# Work function and density of states near the Fermi level computed for films with (110) faces

Calculated work function and density of states near the Fermi level of 9 films with (110) faces (AM05, Quantum ESPRESSO 7.5). The crystal structures had been relaxed with PBE before these calculations.

```
crystal          crystal structure                     film  work function (eV)  DOS within 0.2 eV of the Fermi level (states/eV per atom)
In2B5N7(110)                     –   9 Å, In at the surface               4.031                                                      0.234
CoPtMo2Si2(110)                  –   8 Å, Pt at the surface               4.732                                                      0.629
Au(110)                        bcc                    7.0 Å               5.265                                                      0.325
Al2Ni3Cu(110)                    –  12 Å, Cu at the surface               4.812                                                      0.551
AlGeAsSe(110)               P4/mmm                   16.4 Å               4.103                                                      0.205
AlPt(110)                   P4/mmm                   13.7 Å               4.837                                                      0.333
PdBiSb(110)                    P-1                    9.4 Å               3.793                                                      0.513
NiPtSi(110)                  I-4m2                    9.8 Å               5.031                                                      0.459
AlNi(110)                        –  12 Å, Al at the surface               4.785                                                      0.495
```

The density of states near the Fermi level is highest for CoPtMo2Si2(110) (0.629 states/eV per atom) and lowest for AlGeAsSe(110) (0.205 states/eV per atom). No clear link between density of states near the Fermi level and work function appears in these data. Averaged over the 3 crystals that contain nickel, the density of states near the Fermi level is 0.502 states/eV per atom. Over the others it is 0.373 states/eV per atom.